The calculated band gap and surface energy relative to the bulk and H2 of a set of films that contain tin

The table brings together 8 films that contain tin and their band gap and surface energy relative to the bulk and H2, every figure the result of a calculation with PBEsol, run in SIESTA.

| crystal | crystal structure | film | band gap (eV) | surface energy against bulk and H2 (J/m²) |
|---|---|---|---|---|
| Ge3Sn(11-20) | R3m | 4.2 Å, H-capped | 1.765 | 0.23 |
| Si3GeSn2(100) | Imm2 | 4.1 Å, H-capped | 1.452 | 0.19 |
| SiGe2Sn(11-20) | R3m | 4.1 Å, H-capped | 1.964 | 0.17 |
| SiSn(100) | Pmm2 | 10.5 Å, H-capped | 0.981 | 0.15 |
| SiGeSn2(11-20) | P3m1 | 4.3 Å, H-capped | 2.298 | 0.12 |
| Si3Sn(100) | Pmma | 5.9 Å, H-capped | 1.209 | 0.09 |
| Si3Ge2Sn(11-20) | P3m1 | 8.0 Å, H-capped | 1.123 | 0.08 |
| SnC(11-20) | wurtzite | 5.3 Å, H-capped | 3.000 | −0.31 |

Of all the crystals here, Ge3Sn(11-20) has the highest surface energy relative to the bulk and H2, at 0.23 J/m², and SnC(11-20) the lowest surface energy relative to the bulk and H2, at −0.31 J/m². The surface energy relative to the bulk and H2 and the band gap show no clear relation to each other here. Among the 5 crystals that contain germanium, the mean surface energy relative to the bulk and H2 comes to 0.16 J/m², whereas the other crystals average −0.02 J/m².